Listed here are 6 crystals of space group P3m1 together with their density and elastic constant C12. The calculations used MEAM as implemented in LAMMPS.

```
crystal	density (g/cm³)	C12 (GPa)
Co7Pd3	9.842	168
Fe2Co7Ni	8.655	150
FePd	9.970	165
FeCo2Ni	8.595	150
FeCoNi	8.499	145
FeCo4Ni3	8.736	150
```

The highest density in the table belongs to FePd, at 9.970 g/cm³, and the lowest to FeCoNi, at 8.499 g/cm³. As a rule, the entries with a higher density are also those with a higher elastic constant C12. The trend does not hold for FePd and Co7Pd3. Although the density of FePd is higher (9.970 g/cm³ versus 9.842 g/cm³), its elastic constant C12 is lower (165 GPa versus 168 GPa).